Results for crystals that contain zirconium: density and minimum direct gap

The table lists the density and minimum direct gap of 15 crystals that contain zirconium, which we calculate with HSE06 in VASP.

```
crystal        structure  density (g/cm³)  minimum direct gap (eV)
Li8ZrSnO8           Amm2              3.4                    5.083
ZrTiO4             I-4m2              4.4                    4.095
Zr2Hf2SeS7            Cm              4.9                    1.134
Zr2SiGeO8          I-4m2              5.0                    6.793
ZrZnO3            I4/mcm              5.5                    2.092
Sr2ZrSnO6         P4/mmm              5.8                    4.816
SrZrN2              R-3m              5.9                    1.715
ZrHfTi2O8           Cmmm              6.0                    3.916
ZrO2              Pca2_1              6.0                    5.713
ZrO2            P4_2/nmc              6.1                    5.832
ZrO2            fluorite              6.3                    5.433
Ba2ZrSnO6          Fm-3m              6.7                    5.987
ZrSeO             P4/nmm              7.0                    1.320
ZrSnPb2O6         P4/mmm              8.6                    3.586
ZrIrAs      half-Heusler             10.5                    1.214
```

Comparing the minimum direct gap with the density, we see no consistent pattern. For the 12 crystals that contain oxygen, the mean minimum direct gap is 4.556 eV, compared with 1.354 eV for the rest.